Surface energy and minimum direct gap of films that contain strontium

Shown below are 8 films that contain strontium with their surface energy and minimum direct gap. All values were calculated with PBE using CP2K.

| crystal | crystal structure | film | surface energy (J/m²) | minimum direct gap (eV) |
|---|---|---|---|---|
| SrTe2(001) | Pa-3 | 4.0 Å | 0.3 | 1.4 |
| Sr2MgWO6(100) | I4/m | 11.3 Å | 1.3 | 2.1 |
| Sr2TiSnO6(100) | I4/m | 8.5 Å | 1.0 | 2.3 |
| SrO(001) | rock salt | 7.8 Å | 0.5 | 2.5 |
| Sr2HfTiO6(100) | I4/m | 11.3 Å | 1.0 | 3.0 |
| Sr2MgB2O6(100) | C2/m | 8.0 Å | 0.8 | 3.3 |
| Sr2ZrTiO6(100) | I4/m | 5.7 Å | 0.9 | 3.5 |
| SrPbF4(11-20) | R-3m | 6.3 Å | 0.4 | 4.6 |

The surface energy does not follow the minimum direct gap in any clear way for these crystals. Of the crystals in the table, SrPbF4(11-20) has the largest minimum direct gap at 4.6 eV, and SrTe2(001) has the smallest, at 1.4 eV.